This memo covers 9 crystals that contain nitrogen. Their quasiparticle mass enhancement and maximum lasting d-shell moment were calculated with w2dynamics using PBEsol+DMFT, and the results are tabulated below. Relaxed structures from PBEsol served as the starting point for these calculations. The calculations assume a paramagnet at 600 K.

| crystal | structure | mass enhancement | max. lasting moment of a d shell (μB) |
|---|---|---|---|
| Ta3NbN2 | P3m1 | 1.03 | 0.000 |
| Ta3Nb2N5 | P-6m2 | 1.04 | 0.029 |
| WMoN2 | P3m1 | 1.07 | 0.123 |
| RuWN2 | P3m1 | 1.08 | 0.105 |
| NbGaN2 | P3m1 | 1.10 | 0.114 |
| Ta3VCN3 | P3m1 | 1.13 | 0.214 |
| MoN | rock salt | 1.23 | 0.216 |
| ZrCrMoN3 | Imm2 | 1.37 | 0.576 |
| Mn8N | Fm-3m | 1.94 | 1.208 |

Of the crystals listed, Mn8N has the largest maximum lasting d-shell moment (1.208 μB) and Ta3NbN2 the smallest (0.000 μB). A larger quasiparticle mass enhancement tends to go with a larger maximum lasting d-shell moment, although not in every case.

This does not hold for every pair. RuWN2 has the larger quasiparticle mass enhancement (1.08 against 1.07 for WMoN2), yet its maximum lasting d-shell moment is smaller: 0.105 μB against 0.123 μB. For the 3 entries that contain niobium, the mean maximum lasting d-shell moment is 0.048 μB. The remaining entries have a mean of 0.407 μB.